# Distance to the site's neighbours and change in volume per atom for a set of point defects in crystals that contain sulfur

The table below lists the distance to the site's neighbours and change in volume per atom of 15 point defects in crystals that contain sulfur, all calculated at the r2SCAN+rVV10 level with the unnamed plane-wave code.

```
crystal      crystal structure                      defect  mean distance to neighbours (Å)  change in volume (%)
Ge4TeSeS2                   Pm                       25% N                             1.92                 -4.11
AgSbS                     Pnma   N-doped, cell of 24 atoms                             2.13                 -3.87
ZrS2                 CdI2 type   W-doped, cell of 27 atoms                             2.46                 -2.34
MoSeS                    P-6m2   P-doped, cell of 24 atoms                             2.38                 -1.27
Ga2TeS2                 I4_1md  As-doped, cell of 30 atoms                             2.44                 -0.74
CrCuS2                     R3m  Ni-doped, cell of 28 atoms                             2.46                 -0.56
NbWSe3S                   Pmm2  Ta-doped, cell of 24 atoms                             2.50                 -0.05
Mg3Pb4Se4S3                R3m  Sb-doped, cell of 42 atoms                             2.98                  0.61
AlAgHg2S4                I-42m  In-doped, cell of 32 atoms                             2.50                  0.94
CuInS2                   I-42d  Cr-doped, cell of 40 atoms                             2.42                  1.09
GaCdSbS                    R3m  Hg-doped, cell of 28 atoms                             2.69                  1.10
ZnS                     P6_3mc  Pb-doped, cell of 32 atoms                             2.71                  3.84
HgS                zinc blende                    12.5% Pb                             2.76                  4.06
GeS2                  P4_2/nmc   I-doped, cell of 24 atoms                             2.71                  5.75
GaCuS2                   I-42d  Pb-doped, cell of 32 atoms                             2.74                  5.87
```

There is a general tendency for the change in volume per atom to be larger in those crystals whose distance to the site's neighbours is larger. Compare Sb-doped Mg3Pb4Se4S3 with Pb-doped ZnS: the distance to the site's neighbours is larger for Sb-doped Mg3Pb4Se4S3 (2.98 Å, against 2.71 Å), whereas the change in volume per atom is smaller (0.61 %, against 3.84 %). Hg-doped GaCdSbS and I-doped GeS2 have almost the same distance to the site's neighbours (2.69 Å and 2.71 Å), but clearly different changes in volume per atom: 1.10 % and 5.75 %.